Calculated net spin moments per atom for crystals of space group Pmmm that contain platinum

Calculations with r2SCAN in Quantum ESPRESSO gave net spin moments per atom for 8 crystals of space group Pmmm that contain platinum, as tabulated below. The calculations used structures previously relaxed with PBEsol. The mean atomic mass needs no calculation. It is fixed by the formula.

| crystal | mean atomic mass (u) | net moment per atom (μB) |
|---|---|---|
| Fe2NiPt | 91.37 | 1.801 |
| MnCoNiPt | 91.91 | 1.659 |
| FeCoNiPt | 92.14 | 1.534 |
| MnFePdPt | 103.07 | 0.000 |
| MnCoPdPt | 103.84 | 1.649 |
| FeNiPdPt | 104.01 | 1.266 |
| FeNiPt2 | 126.17 | 1.222 |
| FePdPt2 | 138.11 | 1.081 |

At the top of the net spin moment per atom range is Fe2NiPt with 1.801 μB. At the bottom is MnFePdPt with 0.000 μB. The table shows a tendency for net spin moment per atom to be smaller where mean atomic mass is higher.

FeNiPdPt and MnFePdPt run against this tendency. FeNiPdPt has the higher mean atomic mass, 104.01 u against 103.07 u, yet its net spin moment per atom is larger: 1.266 μB against 0.000 μB. Of the crystals, 5 contain nickel. Their net spin moment per atom averages 1.496 μB, against 0.910 μB for the remainder.